Each row holds one of 7 crystals of space group P-6m2, together with its density of states near the Fermi level and net spin moment per atom. The values come from PBEsol calculations run in VASP 6.6.1. All structures were first relaxed with PBE, and these relaxed structures were used here.

| crystal | DOS within 0.2 eV of the Fermi level (states/eV per atom) | net moment per atom (μB) |
|---|---|---|
| La2Mn2N3Cl3 | 0.22 | 0.74 |
| Mn6SnBi | 0.88 | 1.31 |
| Co3Cu5 | 1.24 | 0.62 |
| V3Fe3Sn2 | 0.83 | 0.68 |
| La2MoN2O2 | 0.26 | 0.15 |
| GaFe6Sn | 0.60 | 1.65 |
| Rb4CuPBr3 | 0.23 | 0.01 |

No clear connection between density of states near the Fermi level and net spin moment per atom can be seen in these data.